**Density of states near the Fermi level and work function in a set of films with (010) faces**

The density of states near the Fermi level and work function tabulated here were calculated for 7 films with (010) faces. The calculations used LDA and were run in GPAW with local orbitals. The crystal structures were relaxed beforehand with PBE, a different method from the one used for the values here.

| crystal | film | DOS within 0.2 eV of the Fermi level (states/eV per atom) | work function (eV) |
|---|---|---|---|
| Ta2Nb2CN3(010) | 12 Å, C at the surface | 0.35 | 4.9 |
| AuPdSn2(010) | 8 Å, Au at the surface | 0.42 | 4.7 |
| TaNbN2(010) | 12 Å, N at the surface | 0.42 | 4.3 |
| AgPdSn2(010) | 8 Å, Ag at the surface | 0.44 | 4.6 |
| PdSn(010) | 8 Å, Pd at the surface | 0.46 | 4.6 |
| PdPtSn2(010) | 8 Å, Pt at the surface | 0.50 | 4.7 |
| Ta2Nb2PN3(010) | 12 Å, P at the surface | 0.52 | 5.1 |

There is no evident trend linking the density of states near the Fermi level to the work function across these entries. The density of states near the Fermi level ranges from 0.35 states/eV per atom for Ta2Nb2CN3(010) up to 0.52 states/eV per atom for Ta2Nb2PN3(010).